Table of lattice parameter b, formation energy and lattice parameter c for crystals of space group P2/m that contain silicon

The lattice parameter b, formation energy and lattice parameter c given here for 6 crystals of space group P2/m that contain silicon are results of LDA calculations run in VASP 6.6.1.

<table>
<tr><th>crystal</th><th>b (Å)</th><th>formation energy (eV/atom)</th><th>c (Å)</th></tr>
<tr><td>Si3Ge</td><td>3.86</td><td>0.01</td><td>6.68</td></tr>
<tr><td>CoPtRu2Si8</td><td>3.81</td><td>−0.45</td><td>6.99</td></tr>
<tr><td>CoPdRu2Si8</td><td>3.81</td><td>−0.40</td><td>7.02</td></tr>
<tr><td>CoNiRu2Si8</td><td>3.78</td><td>−0.44</td><td>6.91</td></tr>
<tr><td>NbW2MoSi8</td><td>3.20</td><td>−0.50</td><td>8.51</td></tr>
<tr><td>ZrSi3O8</td><td>2.80</td><td>−3.18</td><td>8.81</td></tr>
</table>

The largest lattice parameter c in the table belongs to ZrSi3O8, at 8.81 Å, and the smallest to Si3Ge, at 6.68 Å. Crystals with a higher formation energy tend to have a smaller lattice parameter c.

Compared with CoPtRu2Si8, CoPdRu2Si8 goes against the tendency. Its formation energy is higher (−0.40 eV/atom against −0.45 eV/atom), but its lattice parameter c is larger (7.02 Å against 6.99 Å). Averaged over the 3 crystals that contain ruthenium, the lattice parameter c is 6.97 Å. The remaining crystals average 8.00 Å.